### Data for crystals of space group P4/mmm: calculated net spin moment per atom and degree of spin polarisation near the Fermi level

This table collects calculated net spin moment per atom and degree of spin polarisation near the Fermi level for 15 crystals of space group P4/mmm. The method throughout is AM05, and the program is SIESTA. All structures were first relaxed with PBEsol. Only then were the listed properties calculated, with a different method. The mean atomic mass is given from the formula of each crystal. No calculation of the structure enters it.

```
crystal,net moment per atom (μB),mean atomic mass (u),degree of spin polarisation (%)
Ba2ZrRuO6,0.029,56.3,3.03
La2HfCoO6,0.038,61.1,21.13
V2AlFe3,0.116,49.4,49.65
KScCo2O6,0.229,29.8,2.94
La2ScFeO6,0.249,47.5,76.13
KYCo2O6,0.389,34.2,49.53
Nb2CoCu,0.390,77.1,5.44
Co2Ni5Pt,0.892,75.8,75.27
Mn2Ni5Pt,1.106,74.8,16.12
Fe2Ni5Pt,1.176,75.0,59.81
FeNi,1.581,57.3,30.09
FePt,1.613,125.5,38.49
Fe5Ni2Pt3,1.616,98.2,49.61
Fe3Co4Pt,1.907,74.8,57.59
Mn5Ni2Pt3,2.127,97.7,30.78
```

Among these crystals the net spin moment per atom is largest for Mn5Ni2Pt3 and smallest for Ba2ZrRuO6, with values of 2.127 μB and 0.029 μB. As a rule, crystals with a larger net spin moment per atom also have a higher mean atomic mass, though the tendency is not strict. KYCo2O6 and La2HfCoO6 show an exception. The net spin moment per atom is larger for KYCo2O6 (0.389 μB, against 0.038 μB for La2HfCoO6), yet the mean atomic mass of KYCo2O6 is lower: 34.2 u against 61.1 u. KYCo2O6 and Nb2CoCu have nearly the same net spin moment per atom (0.389 μB and 0.390 μB), but clearly different mean atomic masses: 34.2 u and 77.1 u.